### Calculated density of states near the Fermi level, work function and surface energy for films that contain indium

Below are the density of states near the Fermi level, work function and surface energy of 12 films that contain indium, all calculated with PBEsol using GPAW.

| crystal | crystal structure | film | DOS within 0.2 eV of the Fermi level (states/eV per atom) | work function (eV) | surface energy (J/m²) |
|---|---|---|---|---|---|
| Y2In(10-10) | P6_3/mmc | 9.2 Å | 0.952 | 3.5 | 1.2 |
| Li2InAg(110) | F-43m | 9.2 Å | 0.299 | 4.0 | 0.9 |
| In2Ni3Bi2(001) | C2/m | 15.4 Å | 0.501 | 4.0 | 0.7 |
| In4CuAg(100) | I422 | 10.1 Å | 0.488 | 4.1 | 0.7 |
| InAgBi(100) | Imm2 | 8.0 Å | 0.376 | 4.1 | 0.4 |
| InCo2Sb(100) | P2_1 | 9.9 Å | 1.033 | 4.2 | 1.3 |
| Ga4In2Au3(10-10) | P-3m1 | 7.7 Å | 0.445 | 4.3 | 0.9 |
| ZrHfIn2(010) | P2_1/m | 6.1 Å | 0.977 | 4.3 | 1.5 |
| InCuAgSn(11-20) | P3m1 | 8.5 Å | 0.339 | 4.3 | 0.5 |
| AlInCu(110) | Fmmm | 4.4 Å | 0.468 | 4.3 | 1.0 |
| In3TeSeS(11-20) | P3m1 | 8.3 Å | 0.355 | 4.3 | 0.3 |
| In2Pt(110) | antifluorite | 4.5 Å | 0.491 | 4.4 | 1.0 |

In this set, InCo2Sb(100) has the highest density of states near the Fermi level and Li2InAg(110) the lowest density of states near the Fermi level, with values of 1.033 states/eV per atom and 0.299 states/eV per atom. The surface energy and the density of states near the Fermi level tend to move together in this set: crystals with a higher surface energy usually have a higher density of states near the Fermi level. Against this trend, Li2InAg(110) has a density of states near the Fermi level of 0.299 states/eV per atom, which is lower than the 0.376 states/eV per atom of InAgBi(100), although its surface energy of 0.9 J/m² is higher than the 0.4 J/m² of InAgBi(100). Another exception concerns AlInCu(110) and In2Ni3Bi2(001): AlInCu(110) has the higher surface energy (1.0 J/m² against 0.7 J/m²), yet its density of states near the Fermi level of 0.468 states/eV per atom is lower than the 0.501 states/eV per atom of In2Ni3Bi2(001). The 4 crystals that contain silver have a mean density of states near the Fermi level of 0.376 states/eV per atom, the others a mean of 0.653 states/eV per atom.